Mean nearest-neighbour distance and surface energy for a set of films with (11-20) faces

This table contains the mean nearest-neighbour distance and surface energy of 16 films with (11-20) faces. All values were obtained from calculations with PET-MAD-S 1.6 in UPET.

| crystal | crystal structure | film | mean nearest-neighbour distance (Å) | surface energy (J/m²) |
|---|---|---|---|---|
| Hg2TeSe(11-20) | P3m1 | 4.6 Å | 2.627 | 0.14 |
| BiSb(11-20) | R3m | 6.7 Å | 2.867 | 0.58 |
| CdPbSeS(11-20) | R3m | 10.6 Å | 2.575 | 0.34 |
| TaGe2(11-20) | P6_222 | 9.1 Å | 2.620 | 1.55 |
| Ga3InSb2As2(11-20) | P3m1 | 10.7 Å | 2.530 | 0.40 |
| Al2BAs3(11-20) | P3m1 | 9.5 Å | 2.242 | 0.68 |
| WSiC2(11-20) | P6_3mc | 4.6 Å | 1.860 | 2.25 |
| ZnGeO3(11-20) | R-3 | 7.5 Å | 1.872 | 1.32 |
| HfTiC2(11-20) | R-3m | 9.4 Å | 2.122 | 3.83 |
| GaP(11-20) | wurtzite | 3.9 Å | 2.285 | 0.67 |
| AlGaSbAs(11-20) | R3m | 6.3 Å | 2.490 | 0.69 |
| ScTaC2(11-20) | R-3m | 4.8 Å | 2.170 | 3.55 |
| GaBP2(11-20) | P3m1 | 5.2 Å | 2.021 | 0.80 |
| AlN(11-20) | wurtzite | 9.3 Å | 1.836 | 2.48 |
| MgZnTe2(11-20) | P3m1 | 13.4 Å | 2.659 | 0.30 |
| HfNbAlC(11-20) | P-3m1 | 4.8 Å | 2.291 | 2.53 |

In most cases, a larger mean nearest-neighbour distance is accompanied by a lower surface energy. Compared with GaP(11-20), TaGe2(11-20) has the larger mean nearest-neighbour distance (2.620 Å against 2.285 Å) and nevertheless the higher surface energy (1.55 J/m² against 0.67 J/m²), contrary to the tendency. Of the crystals in the table, HfTiC2(11-20) has the highest surface energy (3.83 J/m²) and Hg2TeSe(11-20) the lowest (0.14 J/m²).